On the band gaps of crystals of four elements

In this section we turn to 11 crystals of four elements, whose band gaps were calculated with HSEsol using VASP and are set out in the table below. All structures had first been relaxed with r2SCAN, and the present calculations were carried out on these relaxed structures. The mean atomic mass in the table is not a result of the calculations but follows directly from the chemical formula.

| crystal | mean atomic mass (u) | band gap (eV) |
|---|---|---|
| Ti2GeSnO8 (P3) | 34.59 | 5.39 |
| NaLaTi2O6 (P4/mmm) | 35.36 | 3.39 |
| VIn2PO8 (Amm2) | 36.63 | 4.50 |
| WSiSn2O8 (R3m) | 48.11 | 3.04 |
| Al2In2AsP3 (Amm2) | 56.43 | 1.96 |
| Ba2NbInO6 (Fm-3m) | 57.84 | 5.08 |
| ZrHfCrN3 (P3m1) | 60.62 | 0.00 |
| GaIn2B3Sb6 (P3m1) | 88.53 | 0.00 |
| LuCdCuAs2 (P3m1) | 100.15 | 0.48 |
| Ag2HgSiTe4 (I-42m) | 119.35 | 0.52 |
| Pb5Te2SeS2 (I4mm) | 143.43 | 0.87 |

The mean atomic mass and the band gap tend to run in opposite directions: where the mean atomic mass is higher, the band gap is mostly smaller. A departure from this tendency is seen for Pb5Te2SeS2 and ZrHfCrN3. Of the two, Pb5Te2SeS2 has the higher mean atomic mass, 143.43 u compared with 60.62 u, whereas its band gap, 0.87 eV, is larger than the 0.00 eV of ZrHfCrN3. A mean band gap of 4.28 eV is found for the 5 crystals that contain oxygen, and of 0.64 eV for the rest.